This table holds calculated formation energy and maximum atomic spin moment for 15 crystals of space group C2/m. The calculations used PBE+U and were run in VASP 6.6.1.

\begin{tabular}{lrr}
\hline
crystal & formation energy (eV/atom) & max. spin moment of an atom (μB) \\
\hline
Mg2Cr3FeO8 & -2.50 & 4.30 \\
K2Ti3VO9 & -3.06 & 1.03 \\
Na2VCoF7 & -2.94 & 2.80 \\
Li3Co2BiO6 & -1.71 & 2.71 \\
MgMnW2O8 & -2.31 & 4.61 \\
CrTlSe2O8 & -1.42 & 2.92 \\
Li4ScMn3O8 & -2.43 & 3.84 \\
Rb2Fe3AgF12 & -2.63 & 4.42 \\
LiZr2NiF11 & -3.65 & 1.86 \\
BaCoC2O6 & -2.17 & 2.76 \\
CrFeNi4O8 & -1.42 & 4.24 \\
Co4Pb2O9F2 & -1.30 & 2.52 \\
Na2Cr6O13 & -1.97 & 2.61 \\
Li3MnNi2O6 & -1.79 & 3.15 \\
LiCr4TlO9 & -1.89 & 2.84 \\
\hline
\end{tabular}

No clear link between the maximum atomic spin moment and the formation energy is seen here. Splitting the table, the 3 crystals that contain iron average 4.32 μB in maximum atomic spin moment. The others average 2.80 μB. With 4.30 μB and 4.24 μB, the maximum atomic spin moments of Mg2Cr3FeO8 and CrFeNi4O8 nearly match. Their formation energies, -2.50 eV/atom and -1.42 eV/atom, do not.